## A table of density of states near the Fermi level and work function for films with (10-10) faces

The following table gives calculated values for the density of states near the Fermi level and work function of 7 films with (10-10) faces. The calculations were carried out in SIESTA with optB88-vdW. It should be mentioned that the crystal structures were taken from an earlier relaxation with PBEsol.

| crystal | crystal structure | film | DOS within 0.2 eV of the Fermi level (states/eV per atom) | work function (eV) |
|---|---|---|---|---|
| PdTe2(10-10) | CdI2 type | 7.0 Å | 0.27 | 4.829 |
| Ta2NbN3(10-10) | P-62m | 18.0 Å | 0.32 | 4.640 |
| Ba2SrPt3Sb3(10-10) | R32 | 6.8 Å | 0.41 | 2.869 |
| PtSn(10-10) | NiAs type | 14.3 Å | 0.45 | 4.343 |
| TaN(10-10) | P-62m | 10.5 Å | 0.45 | 3.643 |
| Mn3FeTe4(10-10) | P-3m1 | 7.1 Å | 0.81 | 4.623 |
| NiCu(10-10) | R-3m | 3.6 Å | 1.44 | 4.946 |

We find no clear connection between work function and density of states near the Fermi level among these crystals.